The table below lists the electron affinity and minimum direct gap of 9 films with (11-20) faces. All values were calculated with PBE+D3(BJ) in Quantum ESPRESSO 7.5. The calculations used structures that had previously been relaxed with PBE.

\begin{tabular}{lrrrr}
\hline
crystal & crystal structure & film & electron affinity (eV) & minimum direct gap (eV) \\
\hline
LiCl(11-20) & wurtzite & 11.8 Å & 1.728 & 5.86 \\
Na3BrCl2(11-20) & P-6m2 & 4.0 Å & 2.203 & 4.87 \\
MgZnO2(11-20) & P3m1 & 8.2 Å & 3.652 & 2.12 \\
CdTe(11-20) & wurtzite & 7.0 Å & 3.725 & 1.75 \\
Al2Ga2SbP2N(11-20) & – & 8 Å, N at the surface & 3.949 & 1.31 \\
Ga2SbAs(11-20) & R3m & 8.5 Å & 3.957 & 0.84 \\
GaInAsP(11-20) & R3m & 12.4 Å & 4.121 & 0.94 \\
Ga2In2SbAsN2(11-20) & – & 8 Å, Sb at the surface & 4.425 & 0.43 \\
GaInAsN(11-20) & – & 8 Å, As at the surface & 4.555 & 0.54 \\
\hline
\end{tabular}

Of the crystals in the table, GaInAsN(11-20) had the largest electron affinity, at 4.555 eV, and LiCl(11-20) the smallest, at 1.728 eV. The electron affinity and the minimum direct gap tended to move in opposite directions: where the electron affinity was larger, the minimum direct gap was usually smaller. This did not hold for GaInAsP(11-20) and Ga2SbAs(11-20). The electron affinity of GaInAsP(11-20), 4.121 eV, exceeded that of Ga2SbAs(11-20), 3.957 eV, but the minimum direct gap of GaInAsP(11-20) was larger, at 0.94 eV against 0.84 eV.